### Films that contain germanium: ionisation energy and electron affinity

Calculations with PBEsol in VASP give the ionisation energy and electron affinity of 10 films that contain germanium, collected in the table below. Before these calculations, the crystal structures had been relaxed with LDA.

| crystal | crystal structure | film | ionisation energy (eV) | electron affinity (eV) |
|---|---|---|---|---|
| Si2Ge3Sn(010) | Imm2 | 12.0 Å, H-capped | 4.1 | 3.61 |
| GeTe(100) | – | 12 Å, Ge at the surface | 4.1 | 3.80 |
| Zn2Ge2BiAs3(110) | – | 8 Å, Bi at the surface | 4.3 | 4.26 |
| Si3Ge(11-20) | P3m1 | 5.8 Å, H-capped | 5.1 | 3.06 |
| Ge3Se2O4(101) | – | 7 Å, Se at the surface | 5.2 | 4.57 |
| Cs2GeCl6(111) | – | 11 Å, Cs at the surface | 6.5 | 4.23 |
| CsCuGeCl6(111) | – | 11 Å, Cu at the surface | 6.7 | 6.53 |
| CsAgGeCl6(111) | – | 11 Å, Ag at the surface | 7.2 | 5.64 |
| GeO2(101) | – | 7 Å, O at the surface | 7.5 | 6.32 |
| CsLiGeCl6(111) | – | 11 Å, Li at the surface | 7.7 | 5.72 |

- CsCuGeCl6(111) tops the list for electron affinity with 6.53 eV, while Si3Ge(11-20) comes last with 3.06 eV.
- As a rule, electron affinity and ionisation energy rise together in this table.
- Not every pair fits. With an electron affinity of 3.80 eV, GeTe(100) is ahead of Si3Ge(11-20) at 3.06 eV, but its ionisation energy of 4.1 eV is lower than the 5.1 eV of Si3Ge(11-20).